# Crystals that contain silicon, computed band gaps

The table below lists the band gaps of 9 crystals that contain silicon, calculated with HSE03 in the unnamed plane-wave code. The crystal structures were relaxed beforehand with LDA. The column for mean atomic mass requires no calculation of the kind described above. It is determined by the formula.

```json
[
  {"crystal": "In2SiS (R3m)", "band gap (eV)": 0.0, "mean atomic mass (u)": 72},
  {"crystal": "NiRuSi2 (P2_1)", "band gap (eV)": 0.0, "mean atomic mass (u)": 54},
  {"crystal": "Si3Sn (P-4m2)", "band gap (eV)": 0.5, "mean atomic mass (u)": 51},
  {"crystal": "SiGe (wurtzite)", "band gap (eV)": 0.8, "mean atomic mass (u)": 50},
  {"crystal": "Mg8SiGe2Sn (I4/mmm)", "band gap (eV)": 0.3, "mean atomic mass (u)": 41},
  {"crystal": "Mg4SiGe (P4/mmm)", "band gap (eV)": 0.3, "mean atomic mass (u)": 33},
  {"crystal": "ZrSi3O8 (Cmmm)", "band gap (eV)": 4.5, "mean atomic mass (u)": 25},
  {"crystal": "MgSiN2 (R3m)", "band gap (eV)": 2.7, "mean atomic mass (u)": 20},
  {"crystal": "SiC (wurtzite)", "band gap (eV)": 2.9, "mean atomic mass (u)": 20}
]
```

There is a general tendency for the mean atomic mass to be lower in crystals whose band gap is larger. Comparing SiGe with Mg4SiGe gives a counterexample. The band gap is larger for SiGe (0.8 eV against 0.3 eV), while the mean atomic mass is higher (50 u against 33 u).